# Values of ionisation energy and band gap in films with (11-20) faces that contain nitrogen

Here we report calculated ionisation energy and band gap for 16 films with (11-20) faces that contain nitrogen. All values come from r2SCAN calculations run in VASP.

```json
[
  {"crystal": "ScInN2(11-20)", "crystal structure": "P3m1", "film": "3.6 Å", "ionisation energy (eV)": 4.61, "band gap (eV)": 1.837},
  {"crystal": "MgZn2N2(11-20)", "crystal structure": "P-3m1", "film": "8.3 Å", "ionisation energy (eV)": 4.82, "band gap (eV)": 0.394},
  {"crystal": "Sc3AlN4(11-20)", "crystal structure": "R-3m", "film": "7.7 Å", "ionisation energy (eV)": 3.44, "band gap (eV)": 0.569},
  {"crystal": "MgGeN2(11-20)", "crystal structure": "R3m", "film": "6.4 Å", "ionisation energy (eV)": 5.23, "band gap (eV)": 1.309},
  {"crystal": "Al4PN3(11-20)", "crystal structure": "P3m1", "film": "8.2 Å", "ionisation energy (eV)": 4.61, "band gap (eV)": 1.419},
  {"crystal": "Y2GaInN4(11-20)", "crystal structure": "R-3m", "film": "6.7 Å", "ionisation energy (eV)": 3.64, "band gap (eV)": 0.971},
  {"crystal": "Li5NCl2(11-20)", "crystal structure": "R-3m", "film": "3.6 Å", "ionisation energy (eV)": 3.12, "band gap (eV)": 1.486},
  {"crystal": "Al2In2P3N(11-20)", "crystal structure": "P3m1", "film": "7.7 Å", "ionisation energy (eV)": 5.62, "band gap (eV)": 1.471},
  {"crystal": "Al2PN(11-20)", "crystal structure": "P3m1", "film": "3.5 Å", "ionisation energy (eV)": 5.97, "band gap (eV)": 3.081},
  {"crystal": "AlGaPN(11-20)", "crystal structure": "P3m1", "film": "5.2 Å", "ionisation energy (eV)": 5.56, "band gap (eV)": 1.498},
  {"crystal": "NaTaN2(11-20)", "crystal structure": "R-3m", "film": "7.8 Å", "ionisation energy (eV)": 3.80, "band gap (eV)": 1.144},
  {"crystal": "AlBSbN(11-20)", "crystal structure": "P3m1", "film": "3.4 Å", "ionisation energy (eV)": 5.04, "band gap (eV)": 2.027},
  {"crystal": "GaAlN2(11-20)", "crystal structure": "P3m1", "film": "6.3 Å", "ionisation energy (eV)": 6.03, "band gap (eV)": 2.664},
  {"crystal": "KNO3(11-20)", "crystal structure": "R3m", "film": "8.3 Å", "ionisation energy (eV)": 6.41, "band gap (eV)": 3.586},
  {"crystal": "ScAl3N4(11-20)", "crystal structure": "P3m1", "film": "8.0 Å", "ionisation energy (eV)": 5.08, "band gap (eV)": 2.946},
  {"crystal": "In3P2N(11-20)", "crystal structure": "P3m1", "film": "3.9 Å", "ionisation energy (eV)": 5.64, "band gap (eV)": 1.925}
]
```

The band gap ranges from 0.394 eV for MgZn2N2(11-20) to 3.586 eV for KNO3(11-20). As a rule, though not a strict one, the ionisation energy increases along with the band gap. One exception is given by Li5NCl2(11-20) and MgZn2N2(11-20): the band gap is larger for Li5NCl2(11-20) (1.486 eV) than for MgZn2N2(11-20) (0.394 eV), while the ionisation energy is lower for Li5NCl2(11-20) (3.12 eV) than for MgZn2N2(11-20) (4.82 eV).